**Maximum atomic spin moment and distance to the site's neighbours results for point defects in crystals that contain selenium**

Calculations with PBE in GPAW 26.7.0 were carried out for 8 point defects in crystals that contain selenium. The table lists the resulting maximum atomic spin moment and distance to the site's neighbours.

| crystal | crystal structure | defect | max. spin moment of an atom (μB) | mean distance to neighbours (Å) |
|---|---|---|---|---|
| In2TeSe | – | 11.1% P, sheet | 0.161 | 2.5238 |
| MoSeS | – | V-doped, sheet, cell of 36 atoms | 0.321 | 2.4372 |
| MnZn5Se6 | Pmm2 | P-doped, cell of 24 atoms | 3.907 | 2.3574 |
| MoSe2 | – | 8.33% Fe, sheet | 1.361 | 2.4311 |
| TiGeSn2Se8 | P-4 | In-doped, cell of 24 atoms | 0.060 | 2.6260 |
| Al2TeSe | – | I-doped, sheet, cell of 36 atoms | 0.010 | 2.8271 |
| ZnSe | I-4m2 | 6.25% In, −1% biaxial strain in the (001) plane | 0.135 | 2.7219 |
| W2MoSeS5 | – | Br-doped, sheet, cell of 27 atoms | 0.363 | 2.6990 |

A larger distance to the site's neighbours mostly went together with a smaller maximum atomic spin moment. The trend did not hold for Br-doped W2MoSeS5 compared with In2TeSe with 11.1% P. Although Br-doped W2MoSeS5 had the larger distance to the site's neighbours (2.6990 Å versus 2.5238 Å), its maximum atomic spin moment (0.363 μB) was larger than that of In2TeSe with 11.1% P (0.161 μB). I-doped Al2TeSe came out with the largest distance to the site's neighbours, 2.8271 Å. At the other end, P-doped MnZn5Se6 gave 2.3574 Å.